Comparing films that contain oxygen by density of states near the Fermi level and maximum atomic spin moment

In this example, SIESTA 5.4.2 and AM05 were used to calculate the density of states near the Fermi level and maximum atomic spin moment for 8 films that contain oxygen, and the results are collected in the table below. The structures used here were relaxed beforehand with a different method, PBE.

\begin{tabular}{lrrrr}
\hline
crystal & crystal structure & film & DOS within 0.2 eV of the Fermi level (states/eV per atom) & max. spin moment of an atom (μB) \\
\hline
Cu3SeO2(101) & – & 8 Å, Se at the surface & 0.503 & 0.2 \\
Cu3SO2(101) & – & 8 Å, S at the surface & 0.489 & 0.2 \\
TiVO4(100) & Cmmm & 6.5 Å & 0.240 & 1.0 \\
VO2(100) & – & 9 Å, O at the surface & 0.429 & 1.3 \\
MoGeO4(010) & Cmmm & 10.1 Å & 0.501 & 0.9 \\
V2SO3(100) & – & 9 Å, S at the surface & 0.428 & 1.4 \\
V2O3(0001) & R-3c & 4.8 Å & 0.685 & 2.2 \\
V2SeO3(100) & – & 9 Å, Se at the surface & 0.462 & 1.4 \\
\hline
\end{tabular}

In this set of crystals, the maximum atomic spin moment does not tell us much about the density of states near the Fermi level. The two show no clear connection. Here is another way to group the data. Taking only the 5 crystals that contain vanadium, the mean maximum atomic spin moment is 1.5 μB. All the others give 0.4 μB.